# Table of degree of spin polarisation near the Fermi level and net spin moment per atom for crystals of space group Cmmm

The degree of spin polarisation near the Fermi level and net spin moment per atom given here for 6 crystals of space group Cmmm came from SCAN calculations run in VASP. Before these calculations, all structures were relaxed with PBE. The mean atomic mass in the table was not a result of the calculations but followed from the formula.

\begin{tabular}{lrrr}
\hline
crystal & degree of spin polarisation (\%) & mean atomic mass (u) & net moment per atom (μB) \\
\hline
TaRuO4 & 72.84 & 57.7 & 0.17 \\
NbRuO4 & 66.94 & 43.0 & 0.20 \\
ZrHfCr2N4 & 24.03 & 53.7 & 0.73 \\
Ni3Pt & 62.58 & 92.8 & 0.73 \\
Fe7Pt & 59.65 & 73.2 & 2.41 \\
Fe7Co & 55.64 & 56.2 & 2.50 \\
\hline
\end{tabular}

A larger net spin moment per atom tended to go with a lower degree of spin polarisation near the Fermi level in this table. Not every pair followed it. Fe7Pt had a larger net spin moment per atom than ZrHfCr2N4 (2.41 μB against 0.73 μB), but a degree of spin polarisation near the Fermi level of 59.65 %, which was higher than the 24.03 % of ZrHfCr2N4. The net spin moment per atom was largest for Fe7Co and smallest for TaRuO4, with values of 2.50 μB and 0.17 μB.